Calculated minimum direct gap, electron affinity and ionisation energy of films that contain tellurium

Listed are 12 films that contain tellurium with their minimum direct gap, electron affinity and ionisation energy, as calculated with HSEsol in VASP 6.6.1. Before these calculations, the structures were relaxed with r2SCAN.

| crystal | crystal structure | film | minimum direct gap (eV) | electron affinity (eV) | ionisation energy (eV) |
|---|---|---|---|---|---|
| Sc2GeTe4(100) | I-4m2 | 8.7 Å | 1.15 | 3.96 | 5.11 |
| ZnHg2Te3(010) | Imm2 | 13.8 Å | 1.22 | 4.26 | 5.47 |
| GeSnTeSe(11-20) | R3m | 6.3 Å | 1.30 | 4.19 | 5.13 |
| GeSn2Te2Se(11-20) | P3m1 | 8.5 Å | 1.30 | 4.00 | 5.14 |
| Ag2HgSiTe4(100) | I-42m | 12.6 Å | 1.51 | 4.47 | 5.90 |
| Cd2Hg3Te3Se2(010) | Cm | 9.2 Å | 1.53 | 4.24 | 5.77 |
| ZnHgTeSe(11-20) | R3m | 6.5 Å | 1.74 | 4.16 | 5.90 |
| MgTe(001) | rock salt | 9.0 Å | 1.96 | 4.38 | 5.52 |
| Cd2HgTeS2(11-20) | P3m1 | 6.4 Å | 2.06 | 4.10 | 6.16 |
| Cd5TeSe2S2(100) | I-4m2 | 4.3 Å | 2.36 | 3.58 | 5.93 |
| Zn5TeSeS3(010) | Imm2 | 5.9 Å | 2.41 | 3.43 | 5.72 |
| HgCdTe2(11-20) | P3m1 | 4.6 Å | 2.58 | 3.35 | 5.93 |

Minimum direct gap and ionisation energy tend to rise together, a larger minimum direct gap mostly going with a higher ionisation energy. MgTe(001) departs from this: its minimum direct gap is larger than that of Ag2HgSiTe4(100) (1.96 eV against 1.51 eV), yet its ionisation energy is lower (5.52 eV against 5.90 eV).